Here are the densities of states near the Fermi level I calculated for 7 crystals that contain palladium, using r2SCAN+SOC as implemented in VASP 6.6.1. The geometries come from an earlier relaxation with r2SCAN, not from these calculations. Unlike the other columns, the mean atomic mass was not calculated but simply taken from the formula.

```
crystal             mean atomic mass (u)  DOS within 0.2 eV of the Fermi level (states/eV per atom)
HfPd3 (Cu3Au type)                124.44                                                       0.20
Al3Pd2 (P-3m1)                     58.76                                                       0.22
InCd2Pd (F-43m)                   111.52                                                       0.23
Mg2InPd (F-43m)                    67.46                                                       0.24
MgPd (CsCl type)                   65.36                                                       0.43
AuPd (CsCl type)                  151.69                                                       0.72
AlPd3 (Cu3Au type)                 86.56                                                       0.74
```

No crystal in the table has a density of states near the Fermi level above that of AlPd3, which is 0.74 states/eV per atom, or below that of HfPd3, which is 0.20 states/eV per atom. Between the density of states near the Fermi level and the mean atomic mass I can see no clear relation in this table.